For 11 crystals of space group P3m1, the elastic constant C13, elastic constant C12 and maximum zone-centre phonon frequency without LO shift were calculated in UPET at the PET-OMAD-S level and are listed below.

| crystal | C13 (GPa) | C12 (GPa) | max. phonon at Γ, no LO shift (cm⁻¹) |
|---|---|---|---|
| Al5BPN5 | 79.3 | 114 | 893 |
| ZrSi2SnC2 | 67.4 | 110 | 860 |
| NbSi4C5 | 116.5 | 87 | 854 |
| Al2CuGeC | 73.5 | 134 | 660 |
| Y3Sc2AlN6 | 88.3 | 120 | 636 |
| TiTaNbN3 | 249.5 | 155 | 601 |
| Al3Ga5As5P3 | 31.4 | 49 | 426 |
| In2AuP3 | 54.2 | 60 | 314 |
| Cd2TeS | 34.7 | 39 | 257 |
| CaMg2BiAs | 24.4 | 31 | 253 |
| Ru3Mo2 | 182.8 | 266 | 245 |

By and large, elastic constant C13 increases along with elastic constant C12 across these crystals. Compare Al2CuGeC with NbSi4C5. The elastic constant C12 of Al2CuGeC is higher (134 GPa against 87 GPa), yet its elastic constant C13 (73.5 GPa) is lower than that of NbSi4C5 (116.5 GPa). The highest elastic constant C13 in the table belongs to TiTaNbN3 (249.5 GPa), the lowest to CaMg2BiAs (24.4 GPa).

Some of these crystals exist only on paper, and calculations like these do not tell which ones can be made.